Here 7 crystals of three elements appear with their band gap and transverse speed of sound, each computed with LDA using CP2K.

\begin{tabular}{lrrr}
\hline
crystal & structure & band gap (eV) & transverse speed of sound (km/s) \\
\hline
Ti4CN3 & Pm-3m & 0.00 & 6.48 \\
GaInSe2 & P4/mmm & 0.00 & 2.01 \\
MgGeN2 & P3m1 & 0.37 & 4.20 \\
AlIn3N4 & P-43m & 0.62 & 3.26 \\
PbSnS2 & P4/mmm & 0.00 & 2.31 \\
Cd4TeSe3 & Pmm2 & 0.25 & 1.66 \\
Al2TlP3 & I-4m2 & 1.12 & 3.02 \\
\hline
\end{tabular}

Sorting by the band gap leaves the transverse speed of sound without any clear pattern.